Computed Poisson's ratio, transverse speed of sound, elastic constant C13 and minimum optical phonon frequency of crystals of space group P4/nmm

Using SevenNet with SevenNet-0, we computed the Poisson's ratio, transverse speed of sound, elastic constant C13 and minimum optical phonon frequency of 11 crystals of space group P4/nmm. The results are listed in the table.

| crystal | Poisson's ratio | transverse speed of sound (km/s) | C13 (GPa) | min. optical phonon at Γ (cm⁻¹) |
|---|---|---|---|---|
| SrAgSCl | 0.403 | 1.313 | 33.1 | 25.3 |
| MgHgBi | 0.432 | 0.771 | 37.8 | 26.9 |
| InAuSn | 0.443 | 0.782 | 41.8 | 28.2 |
| InAuBi | 0.431 | 0.822 | 41.2 | 34.7 |
| ThSbSe | 0.361 | 1.578 | 47.5 | 39.7 |
| ThSbS | 0.357 | 1.820 | 51.7 | 40.1 |
| BaZnNF | 0.364 | 1.800 | 42.7 | 40.7 |
| ThSbTe | 0.356 | 1.520 | 47.8 | 40.8 |
| ZrNbN2 | 0.376 | 3.138 | 195.9 | 44.7 |
| ZrHfN2 | 0.346 | 2.996 | 195.8 | 75.1 |
| ScInN2 | 0.283 | 3.787 | 131.1 | 107.0 |

Of all the crystals in the table, ScInN2 had the highest minimum optical phonon frequency (107.0 cm⁻¹), and SrAgSCl had the lowest minimum optical phonon frequency (25.3 cm⁻¹). Crystals with a higher minimum optical phonon frequency tended to have a higher elastic constant C13 as well.

The trend was broken by ScInN2 and ZrNbN2: although the minimum optical phonon frequency of ScInN2 (107.0 cm⁻¹) was higher than that of ZrNbN2 (44.7 cm⁻¹), its elastic constant C13 (131.1 GPa) was lower than that of ZrNbN2 (195.9 GPa). The mean minimum optical phonon frequency was 66.9 cm⁻¹ for the 4 crystals that contain nitrogen and 33.7 cm⁻¹ for the remaining ones.